For 9 crystals of space group Cm, the band gap and effective hole mass were calculated with PBEsol, using GPAW. The results are collected in the table that follows. Relaxation of the crystal structures preceded these calculations and was carried out with PBE. No calculation was needed for the mean atomic mass, which is fixed by the composition of each crystal.

```
crystal        band gap (eV)  hole mass (mₑ)  mean atomic mass (u)
HfTiSi8C10              0.94            0.81                    29
HfSi2SnO8               2.57            3.78                    40
YGaN2                   1.46            1.77                    47
Al2GaInAsP3             1.07            0.20                    51
Al4GaIn3As2P6           1.01            0.22                    54
Al2Ga4SbAs2P3           0.60            0.17                    58
Ga7InAs3P5              0.75            0.13                    61
WMoPb4O10               2.95            2.40                    79
Ge6SnTe6Se              0.43            0.28                   100
```

A larger effective hole mass usually goes along with a larger band gap, although the pattern is not strict. The tendency does not hold everywhere. For HfTiSi8C10, the effective hole mass is 0.81 mₑ, above the 0.20 mₑ of Al2GaInAsP3, but the band gap of HfTiSi8C10, 0.94 eV, is smaller than that of Al2GaInAsP3, 1.07 eV. Those 4 crystals that contain phosphorus average 0.86 eV in band gap, while the remaining ones average 1.67 eV.